Listed: 9 crystals that contain oxygen, with their degree of spin polarisation near the Fermi level and net spin moment per atom from r2SCAN calculations in the unnamed plane-wave code. Structural relaxation was done separately, with PBEsol. Whether each of these crystals can actually be made is not established by the calculations, and some are known only on paper.

```
crystal      structure  degree of spin polarisation (%)  net moment per atom (μB)
Sr2AlFeO6       P4/mmm                             22.3                      0.34
Nd2AlFeO6        Fm-3m                             43.2                      0.78
TiTaO4           P-4m2                             79.0                      0.16
VWO5              Amm2                             85.0                      0.13
Sr2RhO4         I4/mmm                             85.8                      0.15
GaInCuO4           R3m                             94.9                      0.14
La2Co2Se2O3     I4/mmm                             95.9                      0.67
FeO          rock salt                             99.9                      2.00
TiAlO3             R3c                            100.0                      0.20
```

There is no clear relation between the net spin moment per atom and the degree of spin polarisation near the Fermi level of these crystals. Range of the net spin moment per atom: from 0.13 μB for VWO5 to 2.00 μB for FeO. For the 3 crystals that contain iron, the net spin moment per atom averages 1.04 μB. For the remaining crystals it averages 0.24 μB.